Listed below are 12 point defects in crystals that contain scandium with their defect formation energy and maximum shift of a host atom, all calculated with PBE using VASP.

<table>
<tr><th>crystal</th><th>crystal structure</th><th>defect</th><th>defect formation energy (eV)</th><th>max. shift of a host atom (Å)</th></tr>
<tr><td>ScInO3</td><td>R32</td><td>O vacancy (site 1 of 2), cell of 39 atoms</td><td>3.857</td><td>0.31</td></tr>
<tr><td>ScTaO4</td><td>Cmmm</td><td>Sc-on-Ta antisite, cell of 24 atoms</td><td>3.124</td><td>0.13</td></tr>
<tr><td>La3Sc2InN6</td><td>P3m1</td><td>N vacancy (site 1 of 6), cell of 35 atoms</td><td>0.885</td><td>0.31</td></tr>
<tr><td>KScTeS</td><td>R3m</td><td>Sc interstitial, cell of 29 atoms</td><td>1.995</td><td>0.34</td></tr>
<tr><td>ScTaMo4</td><td>F-43m</td><td>Mo-on-Ta antisite, cell of 24 atoms</td><td>0.764</td><td>0.01</td></tr>
<tr><td>ScCu</td><td>CsCl type</td><td>Sc vacancy, cell of 31 atoms</td><td>1.765</td><td>0.13</td></tr>
<tr><td>ScNi2Si2</td><td>I4/mmm</td><td>Ni-on-Si antisite, cell of 25 atoms</td><td>1.474</td><td>0.04</td></tr>
<tr><td>ScAlO3</td><td>C2/m</td><td>Al vacancy, cell of 29 atoms</td><td>11.199</td><td>0.31</td></tr>
<tr><td>Sc5InN6</td><td>C2/m</td><td>N interstitial, cell of 25 atoms</td><td>3.753</td><td>0.37</td></tr>
<tr><td>ScVSi2S2</td><td>P4mm</td><td>Si-on-V antisite, cell of 24 atoms</td><td>2.456</td><td>0.19</td></tr>
<tr><td>YScAlN3</td><td>Pm</td><td>Al vacancy (6-fold site), cell of 23 atoms</td><td>7.714</td><td>0.21</td></tr>
<tr><td>YSc2N3</td><td>P2/m</td><td>F interstitial, cell of 25 atoms</td><td>-1.140</td><td>2.00</td></tr>
</table>

Sorting by the defect formation energy gives no clear order in the maximum shift of a host atom. The 3 crystals that contain oxygen have a mean defect formation energy of 6.060 eV. The others have a mean defect formation energy of 2.185 eV. Of all entries, the Al vacancy in ScAlO3 has the highest defect formation energy (11.199 eV) and the F interstitial in YSc2N3 the lowest defect formation energy (-1.140 eV).

Only neutral defects are included. Atoms added or removed are exchanged with the pure elements.